Overview of the calculated maximum gap near the Fermi level and substitution energy of point defects in crystals that contain oxygen

The maximum gap near the Fermi level and substitution energy reported here for 14 point defects in crystals that contain oxygen are calculated values. They were obtained with GPAW, using PBEsol.

| crystal | crystal structure | defect | max. gap near the Fermi level (eV) | substitution energy (eV) |
|---|---|---|---|---|
| ZrTiPb2O6 | P4mm | Cu-doped, cell of 30 atoms | 0.427 | 2.28 |
| AlInCdO4 | R3m | Sn-doped, +1.5% biaxial strain in the (0001) plane, cell of 28 atoms | 0.732 | 0.28 |
| SnSiO4 | P2_1 | P-doped, cell of 24 atoms | 1.054 | 4.78 |
| Mg2ZnO3 | P-3m1 | Ag-doped, cell of 24 atoms | 1.341 | 3.75 |
| Ba2TiSnO6 | Fm-3m | Sb-doped, cell of 40 atoms | 1.785 | 6.22 |
| MgZnO2 | Cm | Al-doped, cell of 36 atoms | 1.927 | -0.06 |
| Sc2Si2O7 | Fd-3m | Sn-doped, cell of 44 atoms | 2.080 | 6.98 |
| AlInO3 | R3c | Ge-doped, cell of 40 atoms | 2.127 | 1.53 |
| ZrTi2Pb3O9 | Pm | Nb-doped, cell of 30 atoms | 2.141 | 1.42 |
| LuAgO2 | R-3m | Na-doped, cell of 28 atoms | 2.257 | -1.84 |
| ZrO2 | P4_2/mnm | N-doped, cell of 24 atoms | 2.583 | 5.49 |
| La2TaNbO8 | C2 | N-doped, cell of 24 atoms | 2.701 | 5.20 |
| La2O3 | P-3m1 | F-doped, +1.5% biaxial strain in the (0001) plane, cell of 30 atoms | 3.383 | 0.53 |
| ZrHfGe2O8 | I-4m2 | In-doped, cell of 36 atoms | 3.680 | 4.19 |

Of the crystals listed, In-doped ZrHfGe2O8 has the largest maximum gap near the Fermi level (3.680 eV) and Cu-doped ZrTiPb2O6 the smallest maximum gap near the Fermi level (0.427 eV). The substitution energy does not follow the maximum gap near the Fermi level in any clear way for these crystals.

The defects are neutral, and their energies refer to atoms exchanged with the pure elements.